This table holds distance to the site's neighbours, change in volume per atom and density of states near the Fermi level of 10 point defects in crystals that contain silver. Each value is a PBEsol result from VASP.

```
crystal     crystal structure                                                             defect  mean distance to neighbours (Å)  change in volume (%)  DOS within 0.4 eV of the Fermi level (states/eV per atom)
Al6CoCu2Ag               P3m1                                         Pt-doped, cell of 30 atoms                           2.6689                 0.974                                                       0.22
SrAg4BiSb                 R3m                                         Hg-doped, cell of 28 atoms                           3.1571                 0.644                                                       0.22
Ag12Sn3Sb                Pmm2                                                           4.17% Mg                           2.9675                 0.532                                                       0.25
Ag3Sb                    Pmm2                                         Mg-doped, cell of 32 atoms                           3.0058                 0.401                                                       0.27
CuAg5Sn2                   Pm                    20% Au, +0.8% biaxial strain in the (001) plane                           2.9200                −0.108                                                       0.27
Cu3Ag                  P4/mmm                    8.33% Au, −2% biaxial strain in the (001) plane                           2.6791                 2.579                                                       0.28
AgAu2Pd                  P2/m                                                           12.5% Mg                           2.8274                −0.228                                                       0.30
SrAg2Si2               I4/mmm                                                             25% Cu                           2.4736                −3.322                                                       0.32
NiCuAgSn                   Pm                                                             25% In                           2.8580                 3.452                                                       0.41
Zr3Ag                  P4/mmm  Cd-doped, −1% biaxial strain in the (001) plane, cell of 32 atoms                           3.0838                 0.330                                                       1.19
```

Across these crystals, density of states near the Fermi level does not follow change in volume per atom in any clear way.